Computed density, minimum direct gap and lattice parameter c for crystals of the CdI2 type

For 8 crystals of the CdI2 type, we calculated the density, minimum direct gap and lattice parameter c. The calculations used rVV10 and were carried out in VASP.

| crystal | density (g/cm³) | minimum direct gap (eV) | c (Å) |
|---|---|---|---|
| SiS2 | 2.74 | 1.878 | 5.821 |
| GeCl2 | 3.08 | 2.520 | 5.783 |
| SnS2 | 4.30 | 1.185 | 5.832 |
| SiSe2 | 4.60 | 0.968 | 6.135 |
| CdI2 | 5.51 | 2.022 | 6.816 |
| HfS2 | 5.93 | 1.844 | 5.842 |
| HfSe2 | 7.20 | 1.365 | 6.207 |
| PtS2 | 7.50 | 0.690 | 5.035 |

Of all the crystals here, CdI2 has the largest lattice parameter c, at 6.816 Å. PtS2 has the smallest, at 5.035 Å. There is no clear link between the density and the lattice parameter c in these crystals. The mean lattice parameter c comes to 5.633 Å for the 4 crystals that contain sulfur. It comes to 6.235 Å for all the others.